# Calculated minimum optical phonon frequency and formation energy of crystals of space group Fm-3m

Listed here are minimum optical phonon frequency and formation energy for 6 crystals of space group Fm-3m. The values were obtained from calculations with r2SCAN in GPAW 26.7.0.

| crystal | min. optical phonon at Γ (cm⁻¹) | formation energy (eV/atom) |
|---|---|---|
| Au3Pb | 67.09 | 0.03 |
| K3Bi | 59.13 | -0.50 |
| Cs2LiLuCl6 | 53.94 | -2.45 |
| Cs2LiYCl6 | 49.31 | -2.47 |
| Cs2SnBr6 | 33.50 | -1.58 |
| Cs2LiLaCl6 | 25.32 | -2.46 |

Crystals with a higher minimum optical phonon frequency mostly have a higher formation energy as well. Not all crystals follow this pattern. For Cs2LiLuCl6, the minimum optical phonon frequency is 53.94 cm⁻¹ and thus higher than the 33.50 cm⁻¹ of Cs2SnBr6, while the formation energy of Cs2LiLuCl6 (-2.45 eV/atom) is lower than that of Cs2SnBr6 (-1.58 eV/atom). The mean formation energy is -2.46 eV/atom for the 3 crystals that contain chlorine and -0.68 eV/atom for all others. The formation energy is highest for Au3Pb and lowest for Cs2LiYCl6, with values of 0.03 eV/atom and -2.47 eV/atom respectively.